### Formation energy, density and mean nearest-neighbour distance of crystals of space group R3m

The table below lists the formation energy, density and mean nearest-neighbour distance of 9 crystals of space group R3m, all calculated with LDA in SIESTA.

| crystal | formation energy (eV/atom) | density (g/cm³) | mean nearest-neighbour distance (Å) |
|---|---|---|---|
| V6BiSb3 | -0.0544 | 8.5 | 2.6340 |
| InBiTe3 | -0.2377 | 7.4 | 2.9984 |
| GaCuO2 | -1.3193 | 6.0 | 1.8884 |
| Ga4InSb3As2 | -0.1359 | 5.6 | 2.5591 |
| InCdAsS | -0.4462 | 5.3 | 2.5481 |
| AlIn4As3P2 | -0.2586 | 5.0 | 2.5187 |
| Si4Ge5Pb | 0.1311 | 4.9 | 2.4315 |
| Ga4InAs2P3 | -0.3163 | 4.8 | 2.3799 |
| AlBN2 | -1.5393 | 3.4 | 1.6351 |

For density, the extremes are V6BiSb3 (8.5 g/cm³), with the highest value, and AlBN2 (3.4 g/cm³), with the lowest value. On the whole, mean nearest-neighbour distance and density go together here: where the mean nearest-neighbour distance is larger, the density is usually higher too. Exceptions exist. Take AlIn4As3P2: its mean nearest-neighbour distance, 2.5187 Å, is larger than that of GaCuO2, 1.8884 Å. Yet its density, 5.0 g/cm³, is lower than that of GaCuO2, 6.0 g/cm³.